The table below lists the mean nearest-neighbour distance and formation energy of 9 crystals of space group C2/m, which I calculated with r2SCAN+D3(BJ) in VASP.

```
crystal,mean nearest-neighbour distance (Å),formation energy (eV/atom)
InSbSe3,2.75,-0.4642
Sb2TeSe2,2.84,-0.2385
TaPt2Te6,2.71,-0.3267
Bi2S3,2.61,-0.4210
ReMoS4,2.38,-0.7371
Zr2TiSe6,2.62,-1.4731
Bi2TeSeS,2.90,-0.4059
TaPt2S6,2.40,-0.6692
TaPt2Se6,2.53,-0.5202
```

Sorting by formation energy roughly sorts by mean nearest-neighbour distance too, since higher formation energies tend to come with larger mean nearest-neighbour distances. I note TaPt2S6 against Zr2TiSe6 as an exception: the formation energy is −0.6692 eV/atom vs. −1.4731 eV/atom, so the formation energy of TaPt2S6 is higher, while its mean nearest-neighbour distance, 2.40 Å, is smaller than the 2.62 Å I get for Zr2TiSe6.

The mean nearest-neighbour distance ranges from 2.38 Å for ReMoS4 to 2.90 Å for Bi2TeSeS. The mean nearest-neighbour distance grows steadily down the group: TaPt2S6 2.40 Å, TaPt2Se6 2.53 Å, TaPt2Te6 2.71 Å.